Table of Poisson's ratio, longitudinal speed of sound and mean nearest-neighbour distance for crystals of space group I4/mmm

For 6 crystals of space group I4/mmm I ran PBE calculations in VASP 6.6.1 to get the Poisson's ratio, longitudinal speed of sound and mean nearest-neighbour distance. The values are in the table.

```
crystal   Poisson's ratio  longitudinal speed of sound (km/s)  mean nearest-neighbour distance (Å)
Sr5Ca3               0.29                                3.08                                4.127
SnPb4Se5             0.26                                3.35                                3.071
TaNb2                0.38                                4.65                                2.859
Pd2Si                0.38                                5.01                                2.483
AlFe2W               0.28                                5.94                                2.542
CrSi2                0.16                                9.17                                2.470
```

I get the smallest mean nearest-neighbour distance for CrSi2 (2.470 Å) and the largest mean nearest-neighbour distance for Sr5Ca3 (4.127 Å). I see a tendency for the longitudinal speed of sound to be lower where the mean nearest-neighbour distance is larger. One exception is AlFe2W: its mean nearest-neighbour distance is larger than that of Pd2Si (2.542 Å against 2.483 Å), yet its longitudinal speed of sound is higher (5.94 km/s against 5.01 km/s). For Pd2Si and CrSi2 the mean nearest-neighbour distance is almost the same (2.483 Å, 2.470 Å). The longitudinal speed of sound is not: 5.01 km/s for Pd2Si, 9.17 km/s for CrSi2.